The table below lists the distance to the site's neighbours, change in volume per atom, density of states near the Fermi level and substitution energy of 10 point defects in crystals that contain germanium, all calculated with r2SCAN in VASP.

```
crystal,crystal structure,defect,mean distance to neighbours (Å),change in volume (%),DOS within 0.4 eV of the Fermi level (states/eV per atom),substitution energy (eV)
Si3GeC2,I-4m2,"As-doped, cell of 30 atoms",2.3046,0.12,0.11,-0.186
ThRu2Ge2,I4/mmm,"As-doped, cell of 25 atoms",2.4702,0.02,0.42,-0.315
YAl2Ge2,P-3m1,"Si-doped, cell of 30 atoms",2.4955,-0.21,0.30,0.156
Ge4SnC,P3m1,"Sb-doped, cell of 24 atoms",2.5965,1.14,0.18,0.107
WMoSi3Ge,P4mm,"Re-doped, cell of 24 atoms",2.6275,-0.36,0.14,0.560
V3Ge,Pm-3n,"As-doped, cell of 32 atoms",2.6416,-0.19,1.15,-0.606
W2Si3Ge,P2/m,"Zn-doped, cell of 24 atoms",2.6529,-0.13,0.24,0.224
GeSb2Te4,R-3m,"Li-doped, cell of 28 atoms",2.9432,-0.81,0.41,-1.423
LaVGe3,P6_3/mmc,"K-doped, cell of 30 atoms",3.1652,0.23,0.42,2.650
CaPd2Ge2,I4/mmm,"Sr-doped, cell of 25 atoms",3.3357,1.21,0.50,0.039
```

The substitution energy and the change in volume per atom do not appear to be related in any obvious way here. All defects considered here are neutral, and the energies refer to exchanging atoms with the pure elements.